# Results for crystals of space group P3m1: Young's modulus, Poisson's ratio and density

For 15 crystals of space group P3m1, the Young's modulus, Poisson's ratio and density were calculated with PET-MAD-S 1.6 using UPET 0.3.1, and the results are given below.

| crystal | Young's modulus (GPa) | Poisson's ratio | density (g/cm³) |
|---|---|---|---|
| WMoC | 327.5 | 0.3111 | 12.946 |
| VWCN | 320.3 | 0.3167 | 11.196 |
| TaVGe | 131.3 | 0.3683 | 10.437 |
| Ru3SiGe4 | 100.4 | 0.3610 | 7.323 |
| Cd2HgTe3 | 24.3 | 0.3923 | 6.335 |
| In6SbAs3N2 | 66.0 | 0.3304 | 5.980 |
| InCuSe2 | 49.8 | 0.3495 | 5.689 |
| Ge3C | 146.5 | 0.2412 | 5.602 |
| GaIn5Sb6 | 54.1 | 0.2950 | 5.597 |
| AlGa5As2N4 | 151.6 | 0.2931 | 5.536 |
| GaInB2Sb2P2 | 123.5 | 0.2502 | 5.198 |
| Si4Ge5Sn3 | 89.5 | 0.2611 | 4.634 |
| MgGeN2 | 208.6 | 0.2458 | 4.338 |
| Al6PN5 | 230.0 | 0.2654 | 3.116 |
| Sr3CaMg8 | 41.3 | 0.2259 | 2.201 |

- The Poisson's ratio and the density largely increase together: the higher the density, the higher the Poisson's ratio in most cases.
- Against this tendency, the Poisson's ratio of WMoC (0.3111) is lower than that of Cd2HgTe3 (0.3923), even though the density of WMoC (12.946 g/cm³) is higher than that of Cd2HgTe3 (6.335 g/cm³).
- Likewise, a higher density is obtained for Ge3C than for Al6PN5 (5.602 g/cm³ against 3.116 g/cm³), while the Poisson's ratio of Ge3C, at 0.2412, is lower than the 0.2654 computed for Al6PN5.
- The density of InCuSe2 is 5.689 g/cm³ and that of Ge3C is 5.602 g/cm³, so the two are close in this respect. Their Poisson's ratio, however, is 0.3495 and 0.2412 respectively.
- Of all entries, WMoC has the highest density, at 12.946 g/cm³, and Sr3CaMg8 the lowest, at 2.201 g/cm³.
- Of the crystals listed, 3 contain carbon. Their mean density is 9.915 g/cm³, against 5.532 g/cm³ for the remaining entries.